We calculated the volume per atom and density of 11 crystals of space group C2/m with LDA, using SIESTA, and the results are collected in the table. Unlike the other columns, the mean atomic mass needs no calculation beyond the chemical formula.

```
crystal	volume per atom (Å³)	mean atomic mass (u)	density (g/cm³)
TaW4	15.7	183.3	19.345
TiW4	15.3	156.6	16.956
Hf2CN	11.6	95.7	13.738
Ta3NbC4	10.8	85.5	13.172
ZrHfN2	11.4	74.4	10.838
Pb2SeS	26.7	131.4	8.162
SrHfH6	8.2	34.0	6.884
Ti7C2N5	9.3	30.7	5.458
TiO	10.2	31.9	5.203
TeSe2	31.2	95.2	5.066
LiNbO3	11.4	29.6	4.322
```

- Of all the crystals listed, TeSe2 has the largest volume per atom (31.2 Å³) and SrHfH6 the smallest (8.2 Å³).
- The volume per atom and the mean atomic mass tend to move together. A larger volume per atom usually comes with a higher mean atomic mass, but not in every case.
- TeSe2 does not fit this tendency: its volume per atom is larger than that of TiW4 (31.2 Å³ against 15.3 Å³), yet its mean atomic mass is lower (95.2 u against 156.6 u).
- We see the same kind of departure with LiNbO3 and SrHfH6. Here the volume per atom is larger for LiNbO3 (11.4 Å³) than for SrHfH6 (8.2 Å³), and still the mean atomic mass of LiNbO3 is lower, at 29.6 u as opposed to 34.0 u for SrHfH6.
- By volume per atom alone, Hf2CN (11.6 Å³) and LiNbO3 (11.4 Å³) are hard to tell apart. Their mean atomic masses, 95.7 u and 29.6 u, are clearly different.

As a rule, LDA gives volumes a little smaller than measurement, so the densities it gives are a little too high.